Set: 18 point defects in crystals that contain silicon. Quantities: substitution energy, distance to the site's neighbours and density of states near the Fermi level. Source: PBEsol calculations in the unnamed code.

```json
[
  {"crystal": "V3Si", "crystal structure": "Pm-3n", "defect": "Mn-doped, cell of 32 atoms", "substitution energy (eV)": -0.46, "mean distance to neighbours (Å)": 2.6765, "DOS within 0.4 eV of the Fermi level (states/eV per atom)": 1.180},
  {"crystal": "Nb3Si", "crystal structure": "Pm-3n", "defect": "Hf-doped, cell of 32 atoms", "substitution energy (eV)": 0.35, "mean distance to neighbours (Å)": 2.9697, "DOS within 0.4 eV of the Fermi level (states/eV per atom)": 1.070},
  {"crystal": "LaSi", "crystal structure": "Pnma", "defect": "As-doped, cell of 32 atoms", "substitution energy (eV)": -0.70, "mean distance to neighbours (Å)": 2.6935, "DOS within 0.4 eV of the Fermi level (states/eV per atom)": 0.800},
  {"crystal": "Mo5Si3", "crystal structure": "I4/mcm", "defect": "Al-doped, cell of 48 atoms", "substitution energy (eV)": 0.77, "mean distance to neighbours (Å)": 2.5830, "DOS within 0.4 eV of the Fermi level (states/eV per atom)": 0.635},
  {"crystal": "ZrNi2Si2", "crystal structure": "I4/mmm", "defect": "Ta-doped, cell of 25 atoms", "substitution energy (eV)": 1.66, "mean distance to neighbours (Å)": 2.9412, "DOS within 0.4 eV of the Fermi level (states/eV per atom)": 0.600},
  {"crystal": "TiNiSi2", "crystal structure": "Pmmm", "defect": "Co-doped, cell of 32 atoms", "substitution energy (eV)": 0.11, "mean distance to neighbours (Å)": 2.5841, "DOS within 0.4 eV of the Fermi level (states/eV per atom)": 0.529},
  {"crystal": "SiSn", "crystal structure": "Ama2", "defect": "As-doped, cell of 32 atoms", "substitution energy (eV)": -0.43, "mean distance to neighbours (Å)": 2.4717, "DOS within 0.4 eV of the Fermi level (states/eV per atom)": 0.406},
  {"crystal": "Ni2Pt2SiGe3", "crystal structure": "Pm", "defect": "Pb-doped, cell of 32 atoms", "substitution energy (eV)": 4.27, "mean distance to neighbours (Å)": 2.8132, "DOS within 0.4 eV of the Fermi level (states/eV per atom)": 0.386},
  {"crystal": "YSi3", "crystal structure": "I4/mmm", "defect": "Sn-doped, cell of 32 atoms", "substitution energy (eV)": 0.64, "mean distance to neighbours (Å)": 2.7224, "DOS within 0.4 eV of the Fermi level (states/eV per atom)": 0.383},
  {"crystal": "NiSi2", "crystal structure": "fluorite", "defect": "Sc-doped, cell of 24 atoms", "substitution energy (eV)": 2.52, "mean distance to neighbours (Å)": 2.5884, "DOS within 0.4 eV of the Fermi level (states/eV per atom)": 0.334},
  {"crystal": "Ti2MoSi6", "crystal structure": "C222", "defect": "V-doped, cell of 36 atoms", "substitution energy (eV)": 0.14, "mean distance to neighbours (Å)": 2.6089, "DOS within 0.4 eV of the Fermi level (states/eV per atom)": 0.321},
  {"crystal": "ZrTiSi4", "crystal structure": "Amm2", "defect": "Sb-doped, cell of 30 atoms", "substitution energy (eV)": 1.23, "mean distance to neighbours (Å)": 2.8289, "DOS within 0.4 eV of the Fermi level (states/eV per atom)": 0.321},
  {"crystal": "NiPdSiGe", "crystal structure": "Pmn2_1", "defect": "Al-doped, cell of 32 atoms", "substitution energy (eV)": -0.51, "mean distance to neighbours (Å)": 2.5706, "DOS within 0.4 eV of the Fermi level (states/eV per atom)": 0.284},
  {"crystal": "PdPtSi2", "crystal structure": "Pmc2_1", "defect": "Au-doped, cell of 32 atoms", "substitution energy (eV)": 1.73, "mean distance to neighbours (Å)": 2.6979, "DOS within 0.4 eV of the Fermi level (states/eV per atom)": 0.270},
  {"crystal": "PdSi", "crystal structure": "Pnma", "defect": "Al-doped, cell of 32 atoms", "substitution energy (eV)": -0.56, "mean distance to neighbours (Å)": 2.6039, "DOS within 0.4 eV of the Fermi level (states/eV per atom)": 0.259},
  {"crystal": "Co2NiSi6", "crystal structure": "P-3m1", "defect": "In-doped, cell of 36 atoms", "substitution energy (eV)": 1.63, "mean distance to neighbours (Å)": 2.4565, "DOS within 0.4 eV of the Fermi level (states/eV per atom)": 0.254},
  {"crystal": "W4Si5Ge3", "crystal structure": "Cm", "defect": "Zr-doped, cell of 36 atoms", "substitution energy (eV)": -0.68, "mean distance to neighbours (Å)": 2.7106, "DOS within 0.4 eV of the Fermi level (states/eV per atom)": 0.222},
  {"crystal": "WSi2", "crystal structure": "I4/mmm", "defect": "Pd-doped, cell of 27 atoms", "substitution energy (eV)": 1.83, "mean distance to neighbours (Å)": 2.6372, "DOS within 0.4 eV of the Fermi level (states/eV per atom)": 0.175}
]
```

Sorting by substitution energy does not sort the distance to the site's neighbours in any clear way. Of all entries, Pb-doped Ni2Pt2SiGe3 shows the highest substitution energy, 4.27 eV. At the other end is As-doped LaSi, with -0.70 eV. Among the 6 crystals that contain nickel, the mean substitution energy is 1.61 eV. Among the others it is 0.32 eV. All defects are taken as neutral. Defect energies refer to exchange of atoms with the pure elements.